This table holds calculated surface energy and mean nearest-neighbour distance for 6 films that contain sodium. The method is SevenNet-l3i5+D3(BJ), and the program is SevenNet 0.13.0.

| crystal | crystal structure | film | surface energy (J/m²) | mean nearest-neighbour distance (Å) |
|---|---|---|---|---|
| Na3Bi(110) | Fm-3m | 10.8 Å | 0.40 | 3.18 |
| Na2MgPb(10-10) | P6_3/mmc | 4.5 Å | 0.54 | 2.98 |
| Na3Ag2Cl5(100) | C2/m | 17.2 Å | 0.59 | 2.66 |
| NaZnP(100) | P4/nmm | 8.0 Å | 0.72 | 2.56 |
| NaF(110) | rock salt | 9.8 Å | 0.88 | 2.27 |
| CsNa2BO3(100) | Pmmn | 8.8 Å | 0.91 | 1.88 |

Of all entries, Na3Bi(110) has the largest mean nearest-neighbour distance (3.18 Å) and CsNa2BO3(100) the smallest (1.88 Å). Without exception, the order in mean nearest-neighbour distance is the order in surface energy turned around.